Formation energy and volume per atom: results for crystals that contain copper

Calculations with SevenNet-0+D3(BJ) in SevenNet 0.13.0 gave formation energy and volume per atom for 6 crystals that contain copper, as tabulated below. Unlike the other columns, mean atomic mass follows from the formula alone.

```
crystal    structure  formation energy (eV/atom)  mean atomic mass (u)  volume per atom (Å³)
VCu3Te4        P-43m                     −0.1361                 94.00                  24.0
Cu2BiSbS4     P2_1/m                     −0.3496                 73.26                  20.5
CuAgBr2        P-4m2                     −0.3809                 82.81                  25.6
VCu3Se4        P-43m                     −0.4049                 69.68                  20.5
VCu3S4         P-43m                     −0.6021                 46.23                  18.7
ScCuS2          P3m1                     −1.4113                 43.16                  17.6
```

The highest formation energy in the table belongs to VCu3Te4 at −0.1361 eV/atom, the lowest to ScCuS2 at −1.4113 eV/atom. In most pairs of crystals, the one with the higher formation energy also has the higher mean atomic mass. Compare Cu2BiSbS4 and CuAgBr2: Cu2BiSbS4 has the higher formation energy (−0.3496 eV/atom, −0.3809 eV/atom), yet its mean atomic mass of 73.26 u is lower than that of CuAgBr2, 82.81 u.